### Calculated minimum direct gaps of crystals of space group I-42m

The minimum direct gaps of the 9 crystals of space group I-42m in the following table are calculated values, obtained with mBJ as implemented in VASP. The calculations start from structures that had already been relaxed with r2SCAN. The mean atomic mass listed in the table is not a result of the calculations but follows directly from the chemical formula.

```
crystal     minimum direct gap (eV)  mean atomic mass (u)
AlAgHg2Se4                      0.9                 106.5
ZrHf2SnSe8                      1.2                  99.9
ZrHf2SnS8                       1.9                  68.6
ZrHf2SnO8                       5.4                  57.9
Rb3TaO8                         5.5                  47.1
ScTi2AuO6                       1.3                  43.4
BaAl2SnO6                       2.2                  40.6
K3TaO8                          5.6                  35.5
BeAl2SiN4                       4.9                  18.4
```

The mean atomic mass and the minimum direct gap tend to move in opposite directions: where the mean atomic mass is higher, the minimum direct gap is mostly smaller. ZrHf2SnO8 and ScTi2AuO6 go against this: ZrHf2SnO8 has the higher mean atomic mass of the two (57.9 u against 43.4 u), yet its minimum direct gap is larger (5.4 eV against 1.3 eV).

Of all the crystals in the table, K3TaO8 shows the largest minimum direct gap (5.6 eV) and AlAgHg2Se4 the smallest (0.9 eV). The minimum direct gap decreases step by step along the series ZrHf2SnO8 5.4 eV, ZrHf2SnS8 1.9 eV, ZrHf2SnSe8 1.2 eV.